# Films that contain titanium, computed mean nearest-neighbour distance and maximum atomic spin moment

Listed here are 12 films that contain titanium together with their mean nearest-neighbour distance and maximum atomic spin moment, each calculated with PBEsol in the unnamed code.

| crystal | crystal structure | film | mean nearest-neighbour distance (Å) | max. spin moment of an atom (μB) |
|---|---|---|---|---|
| Ti3CrN4(010) | C2/m | 5.9 Å | 1.97 | 1.9 |
| Zr3TiW2C6(11-20) | – | 9 Å, Ti at the surface | 2.14 | 0.0 |
| TiNiO3(0001) | R-3 | 9.0 Å | 1.87 | 1.4 |
| TiCrCN(11-20) | R3m | 7.4 Å | 1.90 | 1.1 |
| Ti3O5(001) | Cmcm | 14.9 Å | 1.90 | 0.0 |
| Ti3SO5(110) | – | 10 Å, S at the surface | 1.96 | 0.2 |
| TiCrO4(100) | Pmn2_1 | 7.3 Å | 1.78 | 2.0 |
| Zr2Ti3V10C10(11-20) | – | 7 Å, Zr at the surface | 1.97 | 0.4 |
| TiMnRhGe(110) | – | 13 Å, Ge at the surface | 2.52 | 2.7 |
| Ti20Al9Si6(0001) | – | 11 Å, Si at the surface | 2.64 | 0.6 |
| TiAlO3(11-20) | R3c | 5.0 Å | 1.84 | 0.7 |
| Ti9Se4O14(110) | – | 12 Å, Se at the surface | 1.96 | 0.1 |

Comparing the maximum atomic spin moment with the mean nearest-neighbour distance across the table reveals no clear pattern.